Calculated with BLYP in Quantum ESPRESSO 7.5, the formation energy, density of states near the Fermi level and volume per atom of 9 crystals of three elements are listed here. Calculated with BLYP, volumes usually exceed measured ones slightly, so densities are slightly underestimated.

```
crystal          structure  formation energy (eV/atom)  DOS within 0.2 eV of the Fermi level (states/eV per atom)  volume per atom (Å³)
TiMoN2                Pmm2                     -0.9917                                                        0.1                 10.25
Ta3AlC4               Cmmm                     -0.4641                                                        0.3                 11.23
TiTa3C4               Cmmm                     -0.7835                                                        0.3                 11.34
Ta3NbC4               Cmmm                     -0.6611                                                        0.4                 11.61
ZrHf4N5               R-3m                     -1.6620                                                        0.3                 12.21
V2GeC             P6_3/mmc                     -0.4666                                                        0.7                 12.48
Li2TiAl            Heusler                     -0.0001                                                        0.6                 15.37
Ti2PtSi2            P4/mbm                     -0.7117                                                        0.7                 15.57
CaOsS3    cubic perovskite                     -0.3899                                                        0.9                 22.20
```

- Where the volume per atom is larger, the density of states near the Fermi level is mostly higher too.
- The tendency fails for ZrHf4N5 and Ta3NbC4: volume per atom 12.21 Å³ against 11.61 Å³, density of states near the Fermi level 0.3 states/eV per atom against 0.4 states/eV per atom. The crystal with the larger volume per atom, ZrHf4N5, has the lower density of states near the Fermi level.
- For the 4 crystals that contain carbon, the volume per atom averages 11.66 Å³. The remaining crystals average 15.12 Å³.